The mean nearest-neighbour distance, density and band gap below are computed values. We got them with optB88-vdW in SIESTA 5.4.2, for 8 crystals that contain lead. One column doesn't come from the calculations: the mean atomic mass. You get that from the formula.

| crystal | structure | mean nearest-neighbour distance (Å) | density (g/cm³) | mean atomic mass (u) | band gap (eV) |
|---|---|---|---|---|---|
| BaTi2PbO6 | R3m | 2.0485 | 6.881 | 54 | 2.43 |
| SrZr2PbO6 | P4/mmm | 2.2569 | 6.519 | 57 | 2.97 |
| PbSO3 | P2_1/m | 1.7966 | 6.323 | 57 | 3.27 |
| PbTiO3 | R3m | 2.0255 | 7.946 | 61 | 2.27 |
| KPbCl3 | cubic perovskite | 3.0704 | 3.211 | 71 | 2.16 |
| PbS | rock salt | 3.0175 | 7.231 | 120 | 0.62 |
| SiSnPb2Sb4 | I-4 | 2.9874 | 7.278 | 131 | 0.00 |
| PbTe | NiAs type | 3.3173 | 7.644 | 167 | 0.30 |

Which crystal has the largest band gap? That's PbSO3, at 3.27 eV. The smallest belongs to SiSnPb2Sb4, at 0.00 eV. Now compare the band gap with the mean atomic mass. A larger band gap mostly comes with a lower mean atomic mass. But look at PbSO3 and BaTi2PbO6. PbSO3 has the larger band gap, 3.27 eV against 2.43 eV. Yet its mean atomic mass is higher: 57 u against 54 u. Mean band gap: 2.74 eV for the 4 crystals that contain oxygen, 0.77 eV for the others.